## Computed lattice parameter a, shear modulus and elastic constant C12 of crystals of space group Pm-3m that contain boron

For 14 crystals of space group Pm-3m that contain boron, the lattice parameter a, shear modulus and elastic constant C12 were calculated at the MACE-MPA-0 level in MACE 0.3.16. The results are tabulated below.

```
crystal  a (Å)  shear modulus (GPa)  C12 (GPa)
Li3InB    4.34                   16        1.6
Sc3PbB    4.69                   57       23.8
Sc3TlB    4.67                   43       24.0
Sc3SnB    4.64                   61       25.7
Sc3InB    4.65                   51       27.6
LaSc3B    4.84                   36       28.6
Sc3BBi    4.68                   50       30.0
SrB6      4.18                   91       57.7
GdB6      4.12                   77       66.2
BaB6      4.25                  122       66.7
YB6       4.11                   50       67.4
GdNi3B    4.04                   22       77.8
PrB6      4.17                   89       95.8
NdB6      4.16                   91       97.9
```

In most cases, the crystals with the higher elastic constant C12 showed the smaller lattice parameter a. LaSc3B and Li3InB went against this trend. LaSc3B had the higher elastic constant C12 of the two (28.6 GPa against 1.6 GPa), yet its lattice parameter a was larger: 4.84 Å against 4.34 Å.